# Maximum shift of a host atom, defect formation energy and outward shift of the neighbours for a set of tin vacancies

The table below lists the maximum shift of a host atom, defect formation energy and outward shift of the neighbours of 14 tin vacancies, calculated with PBE in GPAW.

| crystal | crystal structure | defect | max. shift of a host atom (Å) | defect formation energy (eV) | mean outward shift of neighbours (Å) |
|---|---|---|---|---|---|
| SnTe | rock salt | Sn vacancy, cell of 31 atoms | 0.05 | 0.47 | 0.02 |
| SnSb2Te4 | – | Sn vacancy, sheet, cell of 27 atoms | 0.38 | 1.35 | -0.12 |
| Si2Ge3Sn | P3m1 | Sn vacancy (site 1 of 2), cell of 35 atoms | 0.66 | 1.38 | -0.57 |
| SnBiSbTe4 | – | Sn vacancy, sheet, cell of 27 atoms | 0.38 | 1.48 | -0.10 |
| Si3Ge4Sn | Amm2 | Sn vacancy, cell of 31 atoms | 0.60 | 1.76 | -0.32 |
| SiGe6Sn3 | R3m | Sn vacancy (site 2 of 3), cell of 29 atoms | 0.50 | 1.79 | -0.47 |
| Ge5Sn3 | P3m1 | Sn vacancy (site 1 of 3), cell of 31 atoms | 0.52 | 2.10 | -0.34 |
| Ge3Sn | P6_3mc | Sn vacancy, cell of 31 atoms | 0.51 | 2.14 | -0.33 |
| Ge5Sn | P3m1 | Sn vacancy, cell of 23 atoms | 0.55 | 2.23 | -0.35 |
| HfSn2Se2S4 | – | Sn vacancy (next to 3 S and 3 Se), sheet, cell of 26 atoms | 2.34 | 2.31 | -0.38 |
| LiScSn | half-Heusler | Sn vacancy, cell of 23 atoms | 0.26 | 3.35 | -0.26 |
| GeSnSe4 | – | Sn vacancy, sheet, cell of 35 atoms | 0.69 | 3.53 | -0.16 |
| Si2SnC3 | P3m1 | Sn vacancy, cell of 23 atoms | 0.17 | 4.52 | 0.04 |
| CdSnCl6 | – | Sn vacancy, sheet, cell of 31 atoms | 0.53 | 8.51 | -0.28 |

As a tendency, a crystal with a larger outward shift of the neighbours has a smaller maximum shift of a host atom. Not every pair fits. Take the Sn vacancy in GeSnSe4 (outward shift of the neighbours -0.16 Å, maximum shift of a host atom 0.69 Å) and the Sn vacancy in SiGe6Sn3 (outward shift of the neighbours -0.47 Å, maximum shift of a host atom 0.50 Å): the Sn vacancy in GeSnSe4 has the larger outward shift of the neighbours, yet its maximum shift of a host atom is larger.

All defects here carry no charge. Their energies refer to atoms exchanged with the pure elements.